### Calculated maximum zone-centre phonon frequency without LO shift and band gap of crystals of space group Cm

Calculations with rVV10 in the unnamed plane-wave code supplied the maximum zone-centre phonon frequency without LO shift and band gap of the 11 crystals of space group Cm shown in the table. Unlike the other columns, the mean atomic mass derives from the formula rather than from the calculations.

```
crystal      max. phonon at Γ, no LO shift (cm⁻¹)  mean atomic mass (u)  band gap (eV)
Ga3BiTe2Se4                                258.41                  98.9           0.00
NbMoS4                                     376.64                  52.8           0.00
Sb3As                                      185.33                 110.1           0.00
Bi4TeSe5                                   162.67                 135.8           0.19
InB2PN2                                   1146.27                  32.6           0.46
WMoTe2S2                                   375.09                  99.9           0.65
W3Te5O                                     467.87                 133.9           0.71
W3Te5Se                                    243.37                 140.9           0.80
AlB2AsN2                                  1184.18                  25.3           1.16
GaB2PN2                                   1141.79                  25.1           1.42
Al3B4N7                                   1277.45                  15.9           2.76
```

A mean band gap of 1.45 eV applies to the 4 crystals that contain boron, while the rest average 0.34 eV. A higher maximum zone-centre phonon frequency without LO shift tends to go with a larger band gap, although not in every case. Take NbMoS4 and W3Te5Se. The maximum zone-centre phonon frequency without LO shift of NbMoS4 is higher, 376.64 cm⁻¹ against 243.37 cm⁻¹, but its band gap, 0.00 eV, is smaller than that of W3Te5Se, 0.80 eV. Likewise, Ga3BiTe2Se4 and Bi4TeSe5 do not follow the pattern. With 258.41 cm⁻¹, Ga3BiTe2Se4 has the higher maximum zone-centre phonon frequency without LO shift of the two, compared with 162.67 cm⁻¹ for Bi4TeSe5, yet the band gap of Ga3BiTe2Se4 (0.00 eV) is smaller than that of Bi4TeSe5 (0.19 eV).